We calculated the shear modulus, Debye temperature, elastic constant C13 and elastic constant C12 of 10 crystals that contain silver with PET-OMAD-S, running the calculations in UPET 0.3.1. The table gathers the results.

```
crystal      structure  shear modulus (GPa)  elastic Debye temperature (K)  C13 (GPa)  C12 (GPa)
SrAgO2          P4/mmm                   47                            367       30.8        113
AlAgSiSe4          I-4                   20                            236       31.0         24
SrAgTeF         P4/nmm                   21                            215       40.4         35
In3AgAs2Se2      P-4m2                   19                            203       44.1         29
GaAg2BSe4          I-4                   17                            206       57.5         60
SrAg2Si2        I4/mmm                   44                            331       60.9         28
GaAg2BS4           I-4                   22                            273       69.8         73
TiAg2WO6            R3                   31                            297      103.1        127
AgMo            P4/nmm                   47                            282      138.2        173
AgPtIr3            R3m                  123                            337      154.9        191
```

In this table, shear modulus and Debye temperature tend to move in the same direction, with a higher shear modulus in most cases pairing with a higher Debye temperature. The trend breaks for AgMo and SrAg2Si2: AgMo has a higher shear modulus (47 GPa, against 44 GPa for SrAg2Si2), but the Debye temperature of AgMo is lower, at 282 K against 331 K. Scanning the shear modulus column, you will find the largest value for AgPtIr3, at 123 GPa, and the smallest for GaAg2BSe4, at 17 GPa.